Computed values of elastic constant C44 and band gap for crystals with the half-Heusler structure

The table below lists the elastic constant C44 and band gap of 9 crystals with the half-Heusler structure, all calculated with r2SCAN in VASP.

| crystal | C44 (GPa) | band gap (eV) |
|---|---|---|
| NbCoGe | 108 | 1.3 |
| PtIrSi | 67 | 0.0 |
| ScAuSn | 62 | 0.2 |
| YPdSb | 50 | 0.3 |
| TaFeSb | 83 | 1.1 |
| VNiSi | 72 | 0.0 |
| InNiSb | 33 | 0.0 |
| ZrNiSn | 73 | 0.6 |
| InNiBi | 22 | 0.0 |

A similar elastic constant C44 does not guarantee a similar band gap. VNiSi has 72 GPa and ZrNiSn has 73 GPa, yet their band gap values are 0.0 eV and 0.6 eV. A higher elastic constant C44 and a larger band gap tend to go together in these crystals, even if not every crystal fits the pattern. One exception is worth pointing out: VNiSi has a higher elastic constant C44 than YPdSb (72 GPa against 50 GPa), but its band gap is smaller, 0.0 eV compared with 0.3 eV. The mean band gap is 0.1 eV for the 4 crystals that contain nickel and 0.6 eV for all other crystals in the table.